**Exercise: band gaps for crystals that contain yttrium**

We look at 15 crystals that contain yttrium. The table gives their band gaps. The values were calculated in GPAW 26.7.0 with r2SCAN. Note the mean atomic mass column. It is taken from the formula, not from the calculations.

| crystal | mean atomic mass (u) | band gap (eV) |
|---|---|---|
| YAl5N6 (P2/m) | 25.7 | 2.4 |
| YScAl2O6 (Imm2) | 28.4 | 4.3 |
| YHO2 (P2_1/m) | 30.5 | 4.8 |
| Y2Si2O7 (C2/m) | 31.5 | 5.5 |
| Na3CaYS4 (P-43m) | 36.2 | 3.4 |
| LaYAl2O6 (I-42m) | 37.8 | 4.2 |
| LuYAl2O6 (P-3m1) | 41.4 | 4.3 |
| Ca2YPC (P4/mmm) | 42.4 | 0.0 |
| Y12SiO20 (I23) | 42.9 | 3.5 |
| KYSn2O6 (Fm-3m) | 46.1 | 2.7 |
| YSc2In2N5 (Imm2) | 47.8 | 1.6 |
| YScTa2O8 (C2) | 52.0 | 4.3 |
| YTaO4 (C2/c) | 55.6 | 4.6 |
| Y2Pb2O7 (Fd-3m) | 64.0 | 0.0 |
| CsNaYTlCl6 (F-43m) | 66.2 | 4.8 |

There is no clear connection between the band gap and the mean atomic mass in these data.

These calculations do not show whether all of these crystals can be made. Some exist only on paper.